# Minimum direct gaps for crystals of space group P3m1 that contain nitrogen: calculated values

The table below gives the minimum direct gaps of 15 crystals of space group P3m1 that contain nitrogen, as calculated with PBE in Quantum ESPRESSO. Structural relaxation had been carried out beforehand with PBEsol. No calculation was needed for the mean atomic mass, since it follows from the formula.

```
crystal,minimum direct gap (eV),mean atomic mass (u)
Y3GaN4,1.278,49.06
YScInN3,2.041,48.45
AlIn4BN6,0.155,48.43
YScGaN3,1.798,40.93
YScN2,1.909,40.47
Y2GaBN4,1.219,39.30
YScAlN3,1.492,33.81
AlGa4BN6,2.484,33.39
YAl3Ga2N6,1.174,32.78
ZnSiN2,0.785,30.37
Ga2B2PN3,0.878,29.26
Sc2GaBN4,2.522,28.31
GaB3P2N2,0.587,24.01
Sc2BN3,2.324,23.79
AlB3P2N2,0.975,18.67
```

The minimum direct gap is largest for Sc2GaBN4 (2.522 eV) and smallest for AlIn4BN6 (0.155 eV). Within this table, the minimum direct gap gives no clear indication of the mean atomic mass.